Table of band gap and effective hole mass for crystals of space group P3m1

For 8 crystals of space group P3m1, the band gap and effective hole mass were calculated with TASK. The calculations were run in GPAW 26.7.0, and the results are collected in the table. All structures had been relaxed beforehand, with PBEsol.

| crystal | band gap (eV) | hole mass (mₑ) |
|---|---|---|
| MgSiSbN | 1.2 | 0.23 |
| Zn2TeSe | 1.9 | 0.33 |
| Be2Cd2TeSe3 | 2.5 | 0.43 |
| Zn2Cd2SeS3 | 2.7 | 0.50 |
| MgZn2Te3 | 2.8 | 0.33 |
| MgZn2Se3 | 3.2 | 0.43 |
| MgCdSeS | 3.3 | 0.63 |
| MgZn2S3 | 4.1 | 0.55 |

A tendency can be seen for the band gap to be larger in crystals whose effective hole mass is larger. Be2Cd2TeSe3 and MgZn2Te3 go against this. Although the effective hole mass of Be2Cd2TeSe3 (0.43 mₑ) is larger than that of MgZn2Te3 (0.33 mₑ), a smaller band gap is obtained for Be2Cd2TeSe3: 2.5 eV against 2.8 eV. Down the group, the effective hole mass is found to decrease at each step (MgZn2S3 0.55 mₑ, MgZn2Se3 0.43 mₑ, MgZn2Te3 0.33 mₑ).